Density, band gap and volume per atom of crystals that contain fluorine

The table lists the density, band gap and volume per atom of 7 crystals that contain fluorine. We calculate all values with PBEsol in VASP 6.6.1.

```
crystal            density (g/cm³)  band gap (eV)  volume per atom (Å³)
ScInAg2F6 (Fm-3m)              5.2          0.261                 15.67
Mg3ZnF8 (Imm2)                 3.6          5.229                 11.09
GaCuF4 (Cmmm)                  4.7          0.000                 12.31
Na2LiInF6 (Fm-3m)              3.6          4.968                 13.02
La3Si2F (P-4m2)                5.2          0.000                 26.36
SrEuNF (R3m)                   6.5          0.000                 17.50
LaH2F (P6/mmm)                 3.9          2.320                 17.09
```

As a rule, the table shows a lower density for crystals whose band gap is larger. Compared with GaCuF4, ScInAg2F6 goes against the trend. It has a larger band gap, 0.261 eV instead of 0.000 eV, and still its density of 5.2 g/cm³ is higher than the 4.7 g/cm³ of GaCuF4.